### Crystals of space group P-6m2 compared by density, volume per atom and maximum zone-centre phonon frequency without LO shift

Calculated values of density, volume per atom and maximum zone-centre phonon frequency without LO shift for 7 crystals of space group P-6m2 are collected in the table. The calculations used PET-MAD-S 1.6+D3(BJ) in UPET 0.3.1. The column of mean atomic mass follows from the formula alone.

```
crystal    density (g/cm³)  volume per atom (Å³)  max. phonon at Γ, no LO shift (cm⁻¹)  mean atomic mass (u)
Y4As2Te3              5.15                  31.8                                 225.8                 98.70
In2SeS                5.11                  27.7                                 283.8                 85.17
Y4As2Se3              4.96                  27.6                                 245.5                 82.49
WMoTe4                8.50                  25.7                                 284.7                131.70
Y4As2S3               4.38                  25.4                                 387.8                 66.85
WTeS                  8.95                  21.2                                 408.5                114.50
LaBe2N2Cl             4.81                  12.7                                 794.1                 36.73
```

On the whole, the crystals with a higher maximum zone-centre phonon frequency without LO shift are those with a smaller volume per atom, with some exceptions. Against the trend, the volume per atom of In2SeS (27.7 Å³) is larger than that of Y4As2Se3 (27.6 Å³), even though the maximum zone-centre phonon frequency without LO shift of In2SeS is higher, 283.8 cm⁻¹ against 245.5 cm⁻¹. In the series Y4As2S3 387.8 cm⁻¹, Y4As2Se3 245.5 cm⁻¹, Y4As2Te3 225.8 cm⁻¹, one element is replaced by the next one down its group each time, and the maximum zone-centre phonon frequency without LO shift decreases at each step. At the top of the range, LaBe2N2Cl reaches a maximum zone-centre phonon frequency without LO shift of 794.1 cm⁻¹. At the bottom stands Y4As2Te3 with 225.8 cm⁻¹.